# Calculated mean nearest-neighbour distance and effective electron mass of crystals that contain barium

Using Quantum ESPRESSO with LDA, I obtained mean nearest-neighbour distance and effective electron mass for 15 crystals that contain barium. These are listed in the table.

| crystal | structure | mean nearest-neighbour distance (Å) | electron mass (mₑ) |
|---|---|---|---|
| BaPb3Se4 | Pm-3m | 3.083 | 0.110 |
| Ba2GaInO4F2 | I4/mmm | 2.146 | 0.267 |
| BaMg2Sb2 | P-3m1 | 2.972 | 0.313 |
| BaSrZrPbO6 | Pmmm | 2.233 | 0.317 |
| Ba2TeS | P4/mmm | 3.306 | 0.338 |
| BaMg2SbAs | C2/m | 2.844 | 0.342 |
| BaF2 | fluorite | 2.631 | 0.475 |
| BaO | rock salt | 2.729 | 0.479 |
| BaZrO3 | I4/mcm | 2.227 | 0.499 |
| BaTiO3 | cubic perovskite | 2.132 | 0.549 |
| BaTiO3 | P4mm | 2.084 | 0.561 |
| Ba2TaBiO6 | Fm-3m | 2.202 | 0.743 |
| BaTiO3 | R3m | 2.060 | 0.748 |
| Ba2CuBrO2 | R-3m | 2.290 | 0.900 |
| Ba2RuH6 | Fm-3m | 1.955 | 1.118 |

As a rule, the effective electron mass is smaller where the mean nearest-neighbour distance is larger, though not in every case. This does not hold for BaO and Ba2GaInO4F2. Although BaO has the larger mean nearest-neighbour distance (2.729 Å against 2.146 Å), its effective electron mass of 0.479 mₑ is larger than that of Ba2GaInO4F2, 0.267 mₑ. I find the largest effective electron mass for Ba2RuH6 (1.118 mₑ) and the smallest for BaPb3Se4 (0.110 mₑ).